### Maximum gap near the Fermi level and maximum atomic spin moment in point defects in crystals that contain zinc

The table lists the maximum gap near the Fermi level and maximum atomic spin moment of 12 point defects in crystals that contain zinc, calculated with PBE in Quantum ESPRESSO.

| crystal | crystal structure | defect | max. gap near the Fermi level (eV) | max. spin moment of an atom (μB) |
|---|---|---|---|---|
| MgZnSi2O6 | R3 | 12.5% Ga | 4.14 | 0.1 |
| MgZnAl4O8 | F-43m | Al vacancy, cell of 27 atoms | 3.59 | 0.4 |
| MgZnSi2N4 | P2_1 | 12.5% C | 2.37 | 0.3 |
| ZnBeO2 | I-42d | Au-doped, cell of 32 atoms | 1.37 | 0.2 |
| MgZn2O3 | Cm | N-doped, cell of 36 atoms | 0.95 | 0.5 |
| Zn3BeO4 | Cm | 16.7% Cu | 0.64 | 0.5 |
| ZnO | wurtzite | N-doped, cell of 36 atoms | 0.57 | 0.3 |
| ZnSnO3 | R-3 | 12.5% Cu | 0.57 | 0.6 |
| MgZn5O6 | R3 | Cu-doped, cell of 24 atoms | 0.45 | 0.6 |
| MgZn3O4 | P-43m | 8.33% Cu | 0.43 | 0.6 |
| MgZnO2 | P3m1 | 16.7% Ag | 0.35 | 0.5 |
| Mg2ZnCdO4 | P4mm | Cu-doped, cell of 32 atoms | 0.23 | 0.5 |

The data show a tendency for the maximum atomic spin moment to be smaller in crystals whose maximum gap near the Fermi level is larger. ZnSnO3 with 12.5% Cu and MgZnO2 with 16.7% Ag run counter to this trend. The maximum gap near the Fermi level is 0.57 eV for ZnSnO3 with 12.5% Cu and 0.35 eV for MgZnO2 with 16.7% Ag, whereas the maximum atomic spin moment is 0.6 μB and 0.5 μB, so that the maximum atomic spin moment of ZnSnO3 with 12.5% Cu is larger despite its larger maximum gap near the Fermi level. MgZnSi2O6 with 12.5% Ga has the largest maximum gap near the Fermi level in the table (4.14 eV), and Cu-doped Mg2ZnCdO4 the smallest maximum gap near the Fermi level (0.23 eV).